**Calculated volume per atom and density for crystals that contain tantalum**

I ran PET-OMAD-S+D3(BJ) calculations in UPET 0.3.1 for 7 crystals that contain tantalum, and the table collects the resulting volume per atom and density.

| crystal | structure | volume per atom (Å³) | density (g/cm³) |
|---|---|---|---|
| LiTaO3 | R3c | 10.235 | 7.65 |
| LuTaO4 | P-4m2 | 10.825 | 10.74 |
| LaTa3Pb3O12 | R3m | 13.030 | 10.03 |
| LaTaO4 | Cmc2_1 | 13.774 | 7.71 |
| TaNbO5 | Pmc2_1 | 16.438 | 5.11 |
| TaVO5 | I4mm | 16.811 | 4.40 |
| TaNbO5 | I4mm | 18.678 | 4.49 |

Of all the crystals in the table, LuTaO4 has the highest density, 10.74 g/cm³. The lowest density, 4.40 g/cm³, belongs to TaVO5. I see a general tendency for the volume per atom to be smaller when the density is higher. It is a tendency, not a law. The rule does not hold for LaTa3Pb3O12 compared with LiTaO3. Its density is higher (10.03 g/cm³ versus 7.65 g/cm³), but its volume per atom is larger (13.030 Å³ versus 10.235 Å³). I find the comparison between LaTa3Pb3O12 and LiTaO3 instructive. LaTa3Pb3O12 packs its atoms less tightly, but each weighs 78.7 u on average, against 47.2 u for LiTaO3. Since density is the mean atomic mass divided by the volume per atom, that heavier mass is what makes LaTa3Pb3O12 the denser crystal. Nearly equal densities need not mean similar volumes per atom. LiTaO3 has 7.65 g/cm³ and 10.235 Å³, LaTaO4 has 7.71 g/cm³ and 13.774 Å³.